For 15 crystals of space group P3m1, the density of states near the Fermi level, density and mean nearest-neighbour distance given here were calculated with PBEsol, using Quantum ESPRESSO. Unlike the other columns, the mean atomic mass is obtained from the formula alone and not from the calculations.

```
crystal     DOS within 0.2 eV of the Fermi level (states/eV per atom)  density (g/cm³)  mean atomic mass (u)  mean nearest-neighbour distance (Å)
TaWMo3P5                                                          0.4            9.319                 80.75                                 2.45
Nb2Cu3Ag                                                          0.6            9.219                 80.72                                 2.65
CuHgO2                                                            0.8            9.024                 74.03                                 1.99
ZrMoN2                                                            0.5            8.209                 53.80                                 2.21
InAuSb2                                                           0.5            7.437                138.83                                 2.69
TiMoN                                                             0.4            7.321                 52.61                                 2.06
Cu2SbBr                                                           0.2            6.356                 82.19                                 2.40
Al2GaNi2                                                          0.3            5.960                 48.21                                 2.41
Ti3Al2RuN2                                                        0.6            5.255                 40.83                                 2.23
ZrSi2Ge2C                                                         0.5            5.179                 50.78                                 2.21
AlSb2P2N                                                          0.3            4.587                 57.74                                 2.34
Si3Ge4C                                                           0.1            4.285                 48.35                                 2.24
Si3Ge2Sn                                                          0.1            4.184                 58.04                                 2.43
TiAl                                                              0.9            3.801                 37.42                                 2.79
Mg2Cu2SeS3                                                        0.5            3.579                 43.86                                 2.31
```

The density and the mean atomic mass tend to increase together: where the density is higher, the mean atomic mass is mostly higher too. One departure from this pattern concerns Al2GaNi2 and Si3Ge2Sn. The density of Al2GaNi2 is higher (5.960 g/cm³ against 4.184 g/cm³), while its mean atomic mass is lower (48.21 u against 58.04 u).

For Si3Ge2Sn, the volume per atom is 23.037 Å³, while for Al2GaNi2 it is 13.433 Å³. This difference accounts for the lower density of Si3Ge2Sn, despite its heavier atoms. For InAuSb2 and TiMoN the density is nearly identical (7.437 g/cm³ and 7.321 g/cm³), while the mean atomic mass differs noticeably (138.83 u and 52.61 u). Separating the 3 crystals that contain molybdenum from the others gives mean density values of 8.283 g/cm³ and 5.739 g/cm³ respectively. With 9.319 g/cm³, TaWMo3P5 shows the highest density of the set, while Mg2Cu2SeS3, with 3.579 g/cm³, shows the lowest.